This page collects the calculated surface energy and band gap of 7 films with (11-20) faces that contain arsenic, obtained with PBE in Quantum ESPRESSO 7.5.

| crystal | crystal structure | film | surface energy (J/m²) | band gap (eV) |
|---|---|---|---|---|
| Al3GaSb3As(11-20) | R3m | 4.3 Å | 0.42 | 1.5 |
| Al2Ga3As4P(11-20) | R3m | 8.1 Å | 0.63 | 1.2 |
| Al3B2As3P2(11-20) | R3m | 7.5 Å | 0.67 | 0.8 |
| BeSnAs2(11-20) | R3m | 4.0 Å | 0.48 | 0.8 |
| Ga2In2AsP3(11-20) | R3m | 4.1 Å | 0.41 | 1.8 |
| Al2In3As2P3(11-20) | R3m | 8.3 Å | 0.56 | 1.4 |
| AlGa2SbAs2(11-20) | P3m1 | 4.2 Å | 0.41 | 1.5 |

Of the crystals, 4 contain gallium. Their mean band gap is 1.5 eV, against 1.0 eV for the others. On the whole, the band gap is smaller where the surface energy is higher. Al2Ga3As4P(11-20) and BeSnAs2(11-20) are an exception. With 0.63 J/m² against 0.48 J/m², Al2Ga3As4P(11-20) has the higher surface energy, yet its band gap of 1.2 eV is larger than the 0.8 eV of BeSnAs2(11-20).